The table lists the volumes per atom of 18 crystals that contain magnesium, calculated with PBE in VASP. The formula alone fixes the mean atomic mass, so it is not a calculated result.

```json
[
  {"crystal": "MgTe4 (P-43m)", "volume per atom (Å³)": 32.6, "mean atomic mass (u)": 107},
  {"crystal": "Mg5NiTe6 (P-4m2)", "volume per atom (Å³)": 32.4, "mean atomic mass (u)": 79},
  {"crystal": "MgTe5 (P-62m)", "volume per atom (Å³)": 30.6, "mean atomic mass (u)": 110},
  {"crystal": "Mg5Te2 (P-6m2)", "volume per atom (Å³)": 29.7, "mean atomic mass (u)": 54},
  {"crystal": "Mg5Te2 (P6/mmm)", "volume per atom (Å³)": 26.5, "mean atomic mass (u)": 54},
  {"crystal": "MgAuCl3 (cubic perovskite)", "volume per atom (Å³)": 26.1, "mean atomic mass (u)": 66},
  {"crystal": "Mg3PbAs (Pm-3m)", "volume per atom (Å³)": 26.0, "mean atomic mass (u)": 71},
  {"crystal": "Mg5NiTe6 (P-3m1)", "volume per atom (Å³)": 25.5, "mean atomic mass (u)": 79},
  {"crystal": "MgBe2Te2O (P6/mmm)", "volume per atom (Å³)": 24.3, "mean atomic mass (u)": 52},
  {"crystal": "Mg5Se2 (P1)", "volume per atom (Å³)": 23.8, "mean atomic mass (u)": 40},
  {"crystal": "Mg12H (Pm)", "volume per atom (Å³)": 21.5, "mean atomic mass (u)": 23},
  {"crystal": "Mg2Be (rutile)", "volume per atom (Å³)": 20.7, "mean atomic mass (u)": 19},
  {"crystal": "Mg5Co3 (Pm-3m)", "volume per atom (Å³)": 18.7, "mean atomic mass (u)": 37},
  {"crystal": "MgSn2N2 (P-4m2)", "volume per atom (Å³)": 18.2, "mean atomic mass (u)": 58},
  {"crystal": "Mg2BeS3 (Cmmm)", "volume per atom (Å³)": 17.8, "mean atomic mass (u)": 26},
  {"crystal": "MgCd3O2 (P-3m1)", "volume per atom (Å³)": 15.2, "mean atomic mass (u)": 66},
  {"crystal": "MgH2 (Pm)", "volume per atom (Å³)": 12.2, "mean atomic mass (u)": 9},
  {"crystal": "MgB2H (P6/mmm)", "volume per atom (Å³)": 8.3, "mean atomic mass (u)": 12}
]
```

Crystals with a higher mean atomic mass mostly have a larger volume per atom as well. Compare MgCd3O2 with Mg5Se2: MgCd3O2 has the higher mean atomic mass (66 u versus 40 u) but the smaller volume per atom (15.2 Å³ versus 23.8 Å³). Likewise, Mg5NiTe6 (P-3m1) shows a higher mean atomic mass than Mg5Te2 (P-6m2) (79 u versus 54 u) and still has a volume per atom (25.5 Å³) that is smaller than that of Mg5Te2 (P-6m2) (29.7 Å³). The 3 crystals that contain hydrogen have a mean volume per atom of 14.0 Å³, the others one of 24.5 Å³.